This table contains calculated values of minimum direct gap and lattice parameter a for 10 crystals of space group R3m that contain sulfur. The calculations used vdW-DF-C09 and were carried out in SIESTA.

```
crystal     minimum direct gap (eV)  a (Å)
Zn5SeS4                        1.68  3.855
Ge2As2Te4S                     0.52  4.052
MoSeS                          1.65  3.228
Ge2Bi2Te4S                     0.76  4.213
LiSbSO                         2.00  3.609
Zn2SeS                         1.59  3.878
InSb3S6                        0.31  3.905
WS2                            1.97  3.163
MoS2                           1.80  3.157
WSeS                           1.82  3.231
```

Of all entries, Ge2Bi2Te4S has the largest lattice parameter a, 4.213 Å, and MoS2 the smallest, 3.157 Å. A larger lattice parameter a is mostly accompanied by a smaller minimum direct gap.

LiSbSO and MoS2 deviate from this tendency. LiSbSO has the larger lattice parameter a of the two (3.609 Å against 3.157 Å), yet its minimum direct gap is larger than that of MoS2 (2.00 eV against 1.80 eV). The lattice parameter a is almost equal for Zn2SeS (3.878 Å) and InSb3S6 (3.905 Å). The minimum direct gap, however, differs clearly: 1.59 eV against 0.31 eV.